## Calculated defect formation energy and density of states near the Fermi level for point defects in crystals that contain copper

The table below lists the defect formation energy and density of states near the Fermi level of 9 point defects in crystals that contain copper. All values were calculated with LDA in GPAW 26.7.0.

```
crystal   crystal structure                                                                        defect  defect formation energy (eV)  DOS within 0.4 eV of the Fermi level (states/eV per atom)
Be3Cu                  C2/m                                    Be vacancy (site 2 of 3), cell of 23 atoms                           0.8                                                        0.2
CrCuSe2                 R3m                                    Se vacancy (6-fold site), cell of 27 atoms                           2.0                                                        0.3
Ga2Cu                P4/mmm                                                  Ga vacancy, cell of 23 atoms                           1.1                                                        0.3
CuSn              NiAs type                                              O interstitial, cell of 33 atoms                          -0.8                                                        0.3
Mg2Cu3Ag               R-3m                                                  Mg vacancy, cell of 23 atoms                           1.7                                                        0.3
MgCuO2             I4_1/amd                                                  Mg vacancy, cell of 31 atoms                           6.7                                                        0.5
Cu2IN                 I-4m2                                                  Cu vacancy, cell of 35 atoms                           1.7                                                        0.6
TiCu                 P4/nmm  Ti-on-Cu antisite, −1.5% biaxial strain in the (001) plane, cell of 32 atoms                           1.7                                                        0.7
CoNiCu                 P3m1                                           Cu-on-Co antisite, cell of 27 atoms                           0.1                                                        1.0
```

Sorting the crystals by density of states near the Fermi level did not bring them into any recognisable order of defect formation energy. Of all the crystals in the table, the Cu-on-Co antisite in CoNiCu had the highest density of states near the Fermi level (1.0 states/eV per atom), and the Be vacancy in Be3Cu had the lowest density of states near the Fermi level (0.2 states/eV per atom).